Maximum atomic spin moment, mean nearest-neighbour distance and density of crystals that contain oxygen

Listed below are the maximum atomic spin moment, mean nearest-neighbour distance and density of 9 crystals that contain oxygen. All values were calculated with PBE using VASP.

| crystal | structure | max. spin moment of an atom (μB) | mean nearest-neighbour distance (Å) | density (g/cm³) |
|---|---|---|---|---|
| Gd8Se3SO8 | P-3m1 | 6.8 | 2.4493 | 7.613 |
| AlFeBi2O6 | R-3 | 4.0 | 2.0411 | 8.282 |
| Sr2FeOsO6 | P4/mmm | 3.5 | 2.1201 | 6.915 |
| ZrHf2MoO8 | P2 | 1.6 | 2.0505 | 6.660 |
| TaV3O8 | Pmmm | 1.4 | 1.9715 | 5.995 |
| NaCeO2 | I4_1/amd | 0.9 | 2.4157 | 5.107 |
| VWO5 | Cc | 0.9 | 1.8201 | 6.561 |
| CaCu3Ru4O12 | Im-3 | 0.7 | 1.9875 | 6.586 |
| GaInCuO4 | Imma | 0.6 | 2.0400 | 6.160 |

Crystals with a higher density tend to have a larger maximum atomic spin moment as well. This does not hold for CaCu3Ru4O12 and TaV3O8. The density of CaCu3Ru4O12 is higher, 6.586 g/cm³ against 5.995 g/cm³, while its maximum atomic spin moment is smaller, 0.7 μB against 1.4 μB. Gd8Se3SO8 has the largest maximum atomic spin moment of the table, 6.8 μB, and GaInCuO4 the smallest, 0.6 μB.